## Films that contain oxygen and their calculated band gap, ionisation energy and electron affinity

Listed below are 10 films that contain oxygen together with their band gap, ionisation energy and electron affinity. These quantities were computed at the PBEsol level, and GPAW 26.7.0 with local orbitals was used for all calculations. The structures used here were obtained from a preceding relaxation with PBE.

```
crystal,crystal structure,film,band gap (eV),ionisation energy (eV),electron affinity (eV)
ZnO(10-10),wurtzite,11.4 Å,0.86,6.0,5.099
Si2SeO3(0001),–,"7 Å, Se at the surface",2.49,6.1,3.644
Zr3Ti3Se4O8(001),–,"8 Å, Se at the surface",0.90,6.2,5.274
ZrTiO4(001),–,"8 Å, O at the surface",2.29,6.2,3.954
Si2N2O(010),Cmc2_1,8.3 Å,3.11,6.4,3.267
Si2SO3(0001),–,"7 Å, S at the surface",2.95,6.8,3.880
Zr3Ti3S4O8(001),–,"8 Å, S at the surface",1.33,6.8,5.508
TiO2(100),C2/m,11.7 Å,2.66,7.6,4.912
HfTiO4(010),P2_1/m,3.6 Å,3.63,7.9,4.292
SiO2(0001),–,"7 Å, O at the surface",3.70,8.2,4.497
```

Of all entries, SiO2(0001) shows the largest band gap (3.70 eV) and ZnO(10-10) the smallest (0.86 eV). A higher ionisation energy is generally accompanied by a larger band gap, although the trend is not strict. A deviation is observed for Zr3Ti3S4O8(001) compared with Si2SeO3(0001). Its ionisation energy is higher (6.8 eV against 6.1 eV), but its band gap (1.33 eV) is smaller than that of Si2SeO3(0001) (2.49 eV). An additional counterexample is provided by TiO2(100) relative to Si2N2O(010). The higher ionisation energy is found for TiO2(100) (7.6 eV, as opposed to 6.4 eV), while the band gap of TiO2(100), at 2.66 eV, is smaller than that of Si2N2O(010) at 3.11 eV. The mean band gap amounts to 1.51 eV for the 3 crystals that contain zirconium and to 2.77 eV for the others.